Calculations with PET-OMat-S in UPET give the mean nearest-neighbour distance, formation energy and density of the 18 crystals that contain lithium listed below. The mean atomic mass in the table follows from the formula alone and needs no calculation.

```
crystal         structure  mean atomic mass (u)  mean nearest-neighbour distance (Å)  formation energy (eV/atom)  density (g/cm³)
LiPd3Pt6               Pm                   150                                 2.73                       -0.18           16.398
LiTa2AgTe6           C2/m                   124                                 2.82                       -0.33            7.889
Li2InPb          P6_3/mmc                    84                                 2.94                       -0.14            5.446
SrCaLiPt               Cm                    82                                 2.82                       -0.51            4.517
Li4NiHg2Sn            R3m                    76                                 2.65                       -0.32            7.480
Li2Bi         cubic Laves                    74                                 2.99                       -0.20            5.801
LiAg2               P-3m1                    74                                 2.77                       -0.13            7.299
LiAl4Au              Cccm                    52                                 2.63                       -0.16            5.224
Li2MgSn           Heusler                    39                                 2.88                       -0.34            3.528
LiTi4CuS8           F-43m                    37                                 2.34                       -1.26            3.363
Li2As2C            I4/mmm                    35                                 2.15                        0.17            2.142
Na3LiGe8N12            Cm                    34                                 1.92                       -0.29            4.628
LiNiP                Pnma                    32                                 2.35                       -0.69            4.301
Li2Se        antifluorite                    31                                 2.60                       -1.27            2.857
Li2FeCl4             Cmmm                    30                                 2.50                       -1.50            2.569
Li3PS4             Pmn2_1                    23                                 2.19                       -0.96            1.872
NaLi2S3              Amm2                    22                                 2.39                       -0.86            1.899
Li6HS2Cl               C2                    14                                 2.12                       -1.16            1.379
```

The largest mean nearest-neighbour distance belongs to Li2Bi (2.99 Å), the smallest mean nearest-neighbour distance to Na3LiGe8N12 (1.92 Å). As a rule, though not without exceptions, a larger mean nearest-neighbour distance goes with a higher mean atomic mass in this table.

Li2Bi and LiPd3Pt6 go against the tendency. With 2.99 Å against 2.73 Å, the mean nearest-neighbour distance of Li2Bi is larger, while its mean atomic mass, 74 u, is lower than that of LiPd3Pt6, 150 u. Nearly the same mean nearest-neighbour distance does not mean the same mean atomic mass, as LiPd3Pt6 (2.73 Å, 150 u) and LiAg2 (2.77 Å, 74 u) show.